# Computed values of volume per atom, density of states near the Fermi level and band gap for crystals of space group R3m that contain sulfur

Calculations with PBEsol in Quantum ESPRESSO gave the volume per atom, density of states near the Fermi level and band gap of 9 crystals of space group R3m that contain sulfur, which are collected in this table. The mean atomic mass was obtained from the formula of each crystal, not from the calculations.

```json
[
  {"crystal": "LiNiSO", "volume per atom (Å³)": 11.00, "DOS within 0.2 eV of the Fermi level (states/eV per atom)": 0.6, "band gap (eV)": 0.00, "mean atomic mass (u)": 28},
  {"crystal": "NiS", "volume per atom (Å³)": 13.17, "DOS within 0.2 eV of the Fermi level (states/eV per atom)": 0.5, "band gap (eV)": 0.00, "mean atomic mass (u)": 45},
  {"crystal": "CuS", "volume per atom (Å³)": 16.77, "DOS within 0.2 eV of the Fermi level (states/eV per atom)": 0.7, "band gap (eV)": 0.00, "mean atomic mass (u)": 48},
  {"crystal": "Cu3AsSe3S", "volume per atom (Å³)": 18.74, "DOS within 0.2 eV of the Fermi level (states/eV per atom)": 0.6, "band gap (eV)": 0.00, "mean atomic mass (u)": 67},
  {"crystal": "MnHgSeS", "volume per atom (Å³)": 20.13, "DOS within 0.2 eV of the Fermi level (states/eV per atom)": 0.4, "band gap (eV)": 0.00, "mean atomic mass (u)": 92},
  {"crystal": "InAgSeS", "volume per atom (Å³)": 20.37, "DOS within 0.2 eV of the Fermi level (states/eV per atom)": 0.3, "band gap (eV)": 0.00, "mean atomic mass (u)": 83},
  {"crystal": "ZnCuTeS", "volume per atom (Å³)": 21.54, "DOS within 0.2 eV of the Fermi level (states/eV per atom)": 0.4, "band gap (eV)": 0.00, "mean atomic mass (u)": 72},
  {"crystal": "ZnHgTeS", "volume per atom (Å³)": 26.51, "DOS within 0.2 eV of the Fermi level (states/eV per atom)": 0.1, "band gap (eV)": 0.00, "mean atomic mass (u)": 106},
  {"crystal": "Hg2TeS", "volume per atom (Å³)": 29.98, "DOS within 0.2 eV of the Fermi level (states/eV per atom)": 0.1, "band gap (eV)": 0.00, "mean atomic mass (u)": 140}
]
```

Where the mean atomic mass was higher, the volume per atom was usually larger too. MnHgSeS and ZnCuTeS went against this. With a mean atomic mass of 92 u, MnHgSeS exceeded ZnCuTeS, at 72 u, yet the volume per atom of MnHgSeS was 20.13 Å³ and thus smaller than the 21.54 Å³ of ZnCuTeS.